Calculated formation energy and band gap for 10 crystals of space group R-3m follow. Method: r2SCAN+rVV10, program: VASP 6.6.1.

```
crystal,formation energy (eV/atom),band gap (eV)
La2GeBr2,-1.8671,0.599
NaTlO2,-1.3051,1.040
LiInS2,-1.1552,2.120
NiBr2,-0.8960,1.593
Ta3C2,-0.7389,0.000
Pb4Sb2Te2S5,-0.5226,0.431
MgHfSb2,-0.4414,0.000
NaAl2As2,-0.3483,0.000
GeSb2S4,-0.1250,0.000
Mo2SiC,-0.0665,0.000
```

As a rule, the formation energy is lower in crystals whose band gap is larger. LiInS2 and La2GeBr2 break the pattern. Band gap: 2.120 eV for LiInS2, 0.599 eV for La2GeBr2. Formation energy: -1.1552 eV/atom for LiInS2, -1.8671 eV/atom for La2GeBr2, so the formation energy of LiInS2 is higher.